Computed values of distance to the site's neighbours, substitution energy and change in volume per atom for mercury-doped crystals

We start with 16 mercury-doped crystals. Their distance to the site's neighbours, substitution energy and change in volume per atom were calculated with PBE in VASP, and the table shows the results.

\begin{tabular}{lrrrrr}
\hline
crystal & crystal structure & defect & mean distance to neighbours (Å) & substitution energy (eV) & change in volume (\%) \\
\hline
AlGaIn2O6 & P-6m2 & Hg-doped, cell of 40 atoms & 2.18 & 8.13 & 3.38 \\
LiZnN & half-Heusler & Hg-doped, cell of 48 atoms & 2.41 & 5.22 & 4.75 \\
AlGa2N3 & P3m1 & Hg-doped, cell of 24 atoms & 2.22 & 4.98 & 3.46 \\
GaN & zinc blende & Hg-doped, cell of 32 atoms & 2.24 & 4.94 & 2.62 \\
GaInCu2O4 & P-3m1 & Hg-doped, cell of 32 atoms & 2.34 & 4.05 & 4.52 \\
ScGaInN3 & P3m1 & Hg-doped, cell of 24 atoms & 2.30 & 3.83 & 3.00 \\
Ba3Na2SrLi2H12 & P-4m2 & Hg-doped, cell of 40 atoms & 2.01 & 3.37 & 3.84 \\
AlIn2As3 & I-4m2 & Hg-doped, cell of 30 atoms & 2.69 & 1.62 & 1.47 \\
In6SbP5 & Pm & Hg-doped, cell of 24 atoms & 2.59 & 1.16 & -0.57 \\
AlGaCdS4 & P2 & Hg-doped, cell of 28 atoms & 2.59 & 1.04 & 0.06 \\
Al2GaSb3 & P3m1 & Hg-doped, cell of 24 atoms & 2.80 & 0.96 & 1.15 \\
Al3GaSb4 & R3m & Hg-doped, cell of 32 atoms & 2.80 & 0.93 & 0.94 \\
AlGa2Sb3 & P3m1 & Hg-doped, cell of 36 atoms & 2.80 & 0.89 & 0.71 \\
AlGa2In2Sb5 & Cm & Hg-doped, cell of 30 atoms & 2.82 & 0.67 & -0.39 \\
MgCd3 & P6\_3/mmc & Hg-doped, cell of 24 atoms & 3.14 & -0.06 & 0.13 \\
Li2CdPb & Heusler & Hg-doped, cell of 32 atoms & 2.93 & -0.18 & -0.03 \\
\hline
\end{tabular}

At one end of the range is Hg-doped LiZnN, whose change in volume per atom is largest in the table at 4.75 %, and at the other end is Hg-doped In6SbP5, whose change in volume per atom is smallest, at −0.57 %. Crystals with a larger change in volume per atom tend to have a higher substitution energy as well, although the trend is not strict. One exception is worth pointing out: Hg-doped AlGa2Sb3 has a larger change in volume per atom than Hg-doped In6SbP5 (0.71 % against −0.57 %), but its substitution energy is lower, 0.89 eV compared with 1.16 eV. Taking the mean change in volume per atom of the 4 crystals that contain nitrogen gives 3.46 %, and the same mean for all the others gives 1.27 %.

Two conventions apply to the defects: they are neutral, and their energies are for atoms exchanged with the pure elements.